This table gives mean nearest-neighbour distance and surface energy for 17 films that contain indium. The values are not measured. They were calculated with PET-OMAD-S, using UPET 0.3.1.

```
crystal             crystal structure    film  mean nearest-neighbour distance (Å)  surface energy (J/m²)
In2S3(0001)                      R-3c   8.9 Å                                 2.57                   0.09
GaInS3(010)                        Cm   5.7 Å                                 2.31                   0.25
Cs2InAgF6(110)                  Fm-3m  12.7 Å                                 2.30                   0.29
GaInSbAs(11-20)                   R3m   8.5 Å                                 2.57                   0.36
InAs(11-20)                  wurtzite   4.3 Å                                 2.59                   0.45
In3SbAsP(11-20)                  P3m1   8.7 Å                                 2.61                   0.47
GaIn4As5(11-20)                   R3m   8.5 Å                                 2.57                   0.51
GaInAsN(11-20)                   P3m1   7.6 Å                                 2.08                   0.54
AlIn3As2P2(010)                    Cm  10.4 Å                                 2.47                   0.64
Al3In2As3P2(11-20)                R3m   8.1 Å                                 2.44                   0.69
AlIn2AsP2(11-20)                 P3m1   6.2 Å                                 2.45                   0.70
In5P3N2(100)                     Imm2   7.8 Å                                 2.28                   0.71
InIrBi(110)              half-Heusler  11.4 Å                                 2.74                   0.83
LaInO3(100)                      Pnma   5.9 Å                                 2.15                   0.83
MgHfIn2O6(11-20)                P-3m1   5.2 Å                                 2.05                   1.03
InCuO2(10-10)                    R-3m   3.9 Å                                 1.86                   1.30
In3Ru(001)                   P4_2/mnm   7.2 Å                                 2.64                   1.41
```

Among these crystals, the mean nearest-neighbour distance ranges from 1.86 Å for InCuO2(10-10) to 2.74 Å for InIrBi(110). In this table, the mean nearest-neighbour distance and the surface energy show no clear relation. Although In3SbAsP(11-20) and In3Ru(001) are almost equal in mean nearest-neighbour distance (2.61 Å, 2.64 Å), they differ clearly in surface energy (0.47 J/m², 1.41 J/m²).